For 9 crystals of three elements, the effective hole mass and band gap were calculated with WC using ABINIT, and the results are collected below. The structures used here come from an earlier relaxation with PBEsol. The column for the mean atomic mass is taken from the formula rather than from the calculations.

```json
[
  {"crystal": "LuYO3 (P3m1)", "mean atomic mass (u)": 62.4, "hole mass (mₑ)": 0.90, "band gap (eV)": 4.2},
  {"crystal": "YAlO3 (P3m1)", "mean atomic mass (u)": 32.8, "hole mass (mₑ)": 1.29, "band gap (eV)": 2.9},
  {"crystal": "Al4AsP3 (P3m1)", "mean atomic mass (u)": 34.5, "hole mass (mₑ)": 0.36, "band gap (eV)": 1.6},
  {"crystal": "CsPbBr3 (cubic perovskite)", "mean atomic mass (u)": 116.0, "hole mass (mₑ)": 0.13, "band gap (eV)": 1.4},
  {"crystal": "CdZnS2 (P-4m2)", "mean atomic mass (u)": 60.5, "hole mass (mₑ)": 0.31, "band gap (eV)": 1.3},
  {"crystal": "ZnCdTe2 (P-4m2)", "mean atomic mass (u)": 108.2, "hole mass (mₑ)": 0.15, "band gap (eV)": 0.8},
  {"crystal": "ZnCdSe2 (P-4m2)", "mean atomic mass (u)": 83.9, "hole mass (mₑ)": 0.16, "band gap (eV)": 0.7},
  {"crystal": "BaLiAs (P-6m2)", "mean atomic mass (u)": 73.1, "hole mass (mₑ)": 0.13, "band gap (eV)": 0.5},
  {"crystal": "Al3Sb2As (P3m1)", "mean atomic mass (u)": 66.6, "hole mass (mₑ)": 0.18, "band gap (eV)": 0.4}
]
```

In general, where the effective hole mass is larger, the mean atomic mass is lower, with some exceptions. ZnCdTe2 does not fit this tendency. Its effective hole mass is larger than that of BaLiAs (0.15 mₑ against 0.13 mₑ), yet its mean atomic mass is higher (108.2 u against 73.1 u).

Measured band gaps are usually larger than those calculated with WC.